**Minimum direct gaps across crystals of space group I-42d**

Below are 7 crystals of space group I-42d. The minimum direct gaps in the table come from HSEsol calculations run in VASP 6.6.1. Before these calculations, the structures had been relaxed with r2SCAN. The mean atomic mass follows from the formula alone and was not computed.

| crystal | minimum direct gap (eV) | mean atomic mass (u) |
|---|---|---|
| GaAlAs2 | 2.0 | 61.6 |
| ZnSnP2 | 1.6 | 61.5 |
| CdGeP2 | 1.6 | 61.7 |
| AgInTe2 | 0.8 | 119.5 |
| ZnSnAs2 | 0.6 | 83.5 |
| ZnSnSb2 | 0.4 | 106.9 |
| GePbP2 | 0.4 | 85.4 |

The mean atomic mass and the minimum direct gap tend to move in opposite directions in this table. An exception to this is AgInTe2 compared with GePbP2. Its mean atomic mass is higher (119.5 u against 85.4 u), and still its minimum direct gap (0.8 eV) is larger than that of GePbP2 (0.4 eV). The minimum direct gap falls steadily down the group in ZnSnP2 1.6 eV, ZnSnAs2 0.6 eV, ZnSnSb2 0.4 eV.